This covers 10 point defects in crystals that contain oxygen. The maximum gap near the Fermi level and substitution energy in the table were all obtained from r2SCAN calculations in VASP.

```
crystal   crystal structure                      defect  max. gap near the Fermi level (eV)  substitution energy (eV)
Al3GaO6                  Cm   H-doped, cell of 40 atoms                                4.58                       7.9
Li3PO4               Pmn2_1  Br-doped, cell of 32 atoms                                2.73                       6.5
SrMoO4               I4_1/a   K-doped, cell of 48 atoms                                4.10                       5.9
LiTaO3                  R3c   B-doped, cell of 40 atoms                                4.04                       4.6
La2YAlO6                R-3  Ca-doped, cell of 40 atoms                                4.84                       4.0
CuScO2             P6_3/mmc   Y-doped, cell of 32 atoms                                2.58                       0.2
Ag2O3                  Fdd2  Pd-doped, cell of 30 atoms                                0.29                      -0.6
BiVO4              I4_1/amd  Si-doped, cell of 36 atoms                                1.74                      -0.7
Sr3SiO                 Pnma  Sn-doped, cell of 40 atoms                                0.49                      -0.9
CdSnO3                  R-3  Al-doped, cell of 40 atoms                                1.69                      -2.3
```

- Crystals with a larger maximum gap near the Fermi level mostly have a higher substitution energy as well, though not in every case.
- It doesn't hold for Ca-doped La2YAlO6 and Br-doped Li3PO4. With 4.84 eV against 2.73 eV, Ca-doped La2YAlO6 has the larger maximum gap near the Fermi level of the two, yet its substitution energy (4.0 eV) is lower than that of Br-doped Li3PO4 (6.5 eV).
- Al-doped CdSnO3 and Pd-doped Ag2O3 are another exception: Al-doped CdSnO3 has the larger maximum gap near the Fermi level (1.69 eV against 0.29 eV), but its substitution energy is lower (-2.3 eV against -0.6 eV).
- At the top end for maximum gap near the Fermi level is Ca-doped La2YAlO6 with 4.84 eV. At the bottom is Pd-doped Ag2O3 with 0.29 eV.

For the defect energies, the atoms are taken from or given to the pure elements, and the defects carry no charge.